Calculations with TPSS, run in VASP 6.6.1, provide the band gap and volume per atom of the 12 crystals that contain magnesium listed below. The column for mean atomic mass follows from the formula of each crystal and does not depend on the calculations.

```json
[
  {"crystal": "YMg (CsCl type)", "band gap (eV)": 0.00, "mean atomic mass (u)": 56.61, "volume per atom (Å³)": 27.172},
  {"crystal": "MgAuSn (half-Heusler)", "band gap (eV)": 0.00, "mean atomic mass (u)": 113.33, "volume per atom (Å³)": 22.635},
  {"crystal": "MgCdSnO3 (Pmm2)", "band gap (eV)": 0.79, "mean atomic mass (u)": 50.57, "volume per atom (Å³)": 17.874},
  {"crystal": "Na2Mg2SbP (P4mm)", "band gap (eV)": 0.94, "mean atomic mass (u)": 41.22, "volume per atom (Å³)": 24.707},
  {"crystal": "Mg4Ta2S9 (P-3c1)", "band gap (eV)": 1.16, "mean atomic mass (u)": 49.84, "volume per atom (Å³)": 20.176},
  {"crystal": "MgPbS2 (P-4m2)", "band gap (eV)": 1.18, "mean atomic mass (u)": 73.91, "volume per atom (Å³)": 29.079},
  {"crystal": "Mg2TeS (P4/mmm)", "band gap (eV)": 1.20, "mean atomic mass (u)": 52.07, "volume per atom (Å³)": 22.412},
  {"crystal": "Mg2HfTiO6 (Fm-3m)", "band gap (eV)": 1.23, "mean atomic mass (u)": 37.10, "volume per atom (Å³)": 12.277},
  {"crystal": "MgSiAs2 (Pna2_1)", "band gap (eV)": 1.52, "mean atomic mass (u)": 50.56, "volume per atom (Å³)": 23.921},
  {"crystal": "Mg3CdS4 (Cm)", "band gap (eV)": 2.80, "mean atomic mass (u)": 39.20, "volume per atom (Å³)": 23.732},
  {"crystal": "Mg4Ta2O9 (P-3c1)", "band gap (eV)": 4.30, "mean atomic mass (u)": 40.21, "volume per atom (Å³)": 10.947},
  {"crystal": "MgAl2O4 (spinel)", "band gap (eV)": 5.34, "mean atomic mass (u)": 20.32, "volume per atom (Å³)": 9.603}
]
```

As a rule, those crystals whose band gap is larger have a mean atomic mass that is lower. Not every pair follows the trend. MgPbS2, whose band gap is larger than that of MgCdSnO3 (1.18 eV versus 0.79 eV), has a mean atomic mass of 73.91 u, which is higher than the 50.57 u found for MgCdSnO3. The 4 crystals that contain oxygen have a mean band gap of 2.92 eV, compared with 1.10 eV for the others.